Computed minimum direct gap and mean nearest-neighbour distance of single layers

Calculations with SCAN in GPAW 26.7.0 were carried out for 8 single layers. The table lists the resulting minimum direct gap and mean nearest-neighbour distance.

```json
[
  {"crystal": "Ga2SeS", "minimum direct gap (eV)": 2.735, "mean nearest-neighbour distance (Å)": 2.402},
  {"crystal": "ZnAl2S4", "minimum direct gap (eV)": 2.171, "mean nearest-neighbour distance (Å)": 2.254},
  {"crystal": "InBiS3", "minimum direct gap (eV)": 2.045, "mean nearest-neighbour distance (Å)": 2.664},
  {"crystal": "GaInSeS", "minimum direct gap (eV)": 1.779, "mean nearest-neighbour distance (Å)": 2.499},
  {"crystal": "InBiSe3", "minimum direct gap (eV)": 1.729, "mean nearest-neighbour distance (Å)": 2.789},
  {"crystal": "InBiTe3", "minimum direct gap (eV)": 1.132, "mean nearest-neighbour distance (Å)": 2.996},
  {"crystal": "WAsBr", "minimum direct gap (eV)": 1.096, "mean nearest-neighbour distance (Å)": 2.572},
  {"crystal": "GeSb2Se4", "minimum direct gap (eV)": 0.522, "mean nearest-neighbour distance (Å)": 2.768}
]
```

The upper end of the minimum direct gap range was 2.735 eV, for Ga2SeS. The lower end was 0.522 eV, for GeSb2Se4. As a rule, where the mean nearest-neighbour distance was larger, the minimum direct gap was smaller. Against the tendency, InBiSe3 shows a larger mean nearest-neighbour distance than WAsBr (2.789 Å vs. 2.572 Å), while its minimum direct gap is larger (1.729 eV vs. 1.096 eV). InBiSe3 and GeSb2Se4 had nearly the same mean nearest-neighbour distance (2.789 Å and 2.768 Å) but clearly different minimum direct gap: 1.729 eV against 0.522 eV.